# Calculated volume per atom and density for crystals that contain gallium

For 8 crystals that contain gallium we computed the volume per atom and density with rev-vdW-DF2 in VASP, and the results are collected in the table. The mean atomic mass is not a calculated property here. It is taken straight from the composition given by the formula.

| crystal | volume per atom (Å³) | density (g/cm³) | mean atomic mass (u) |
|---|---|---|---|
| GaB2N3 (C2/m) | 10.6 | 3.48 | 22.2 |
| MgGa2SiO6 (P-6m2) | 10.2 | 4.68 | 28.8 |
| CaGaCuP2 (I-4m2) | 18.0 | 4.34 | 47.1 |
| GaInP2 (P-4m2) | 23.2 | 4.42 | 61.6 |
| Al2GaSb3As4P2 (Cm) | 24.3 | 4.83 | 70.9 |
| GaAs (wurtzite) | 23.3 | 5.15 | 72.3 |
| Ga2Se3 (P-3m1) | 22.3 | 5.61 | 75.3 |
| ZrGaIn7Se7 (P3m1) | 28.6 | 5.51 | 94.8 |

A larger volume per atom is usually found in the crystals with a higher mean atomic mass, although not in every case. An example that breaks the trend is Ga2Se3, which has a higher mean atomic mass than Al2GaSb3As4P2 (75.3 u and 70.9 u) but a volume per atom that is smaller (22.3 Å³ and 24.3 Å³).